The table holds calculated transverse speed of sound and density. It covers 10 crystals that contain silicon. The calculations used PET-OMAD-S in UPET.

```
crystal           transverse speed of sound (km/s)  density (g/cm³)
Ni4Si3Ge (R3)                                 2.24            7.040
NbSi3Ge2C2 (Cm)                               3.86            5.047
Si9GeSnC (Cm)                                 3.85            3.269
Zn2SiSnBi4 (I-4)                              1.54            7.224
BaCaSi4 (P2/m)                                3.11            3.520
TaMoSi (Fmmm)                                 3.05           11.260
Si2B13 (R-3m)                                 6.13            2.419
BaSi2 (P4_132)                                2.78            4.321
Mg2SiGeN4 (Pc)                                4.93            3.799
SrSi2 (I4_1/amd)                              3.24            3.614
```

The highest density belongs to TaMoSi, at 11.260 g/cm³. The lowest density belongs to Si2B13, at 2.419 g/cm³. In most cases a higher transverse speed of sound goes with a lower density. This is a tendency, not a law. Not every pair fits. For NbSi3Ge2C2 the transverse speed of sound is 3.86 km/s and the density is 5.047 g/cm³. For BaCaSi4 they are 3.11 km/s and 3.520 g/cm³. The density of NbSi3Ge2C2 is higher, although its transverse speed of sound is higher. TaMoSi and Ni4Si3Ge form a further exception. With 3.05 km/s, TaMoSi has a higher transverse speed of sound than Ni4Si3Ge with 2.24 km/s. But the density of TaMoSi is higher: 11.260 g/cm³ for TaMoSi, 7.040 g/cm³ for Ni4Si3Ge. BaCaSi4 and TaMoSi have nearly the same transverse speed of sound: 3.11 km/s and 3.05 km/s. Their density differs clearly: 3.520 g/cm³ and 11.260 g/cm³.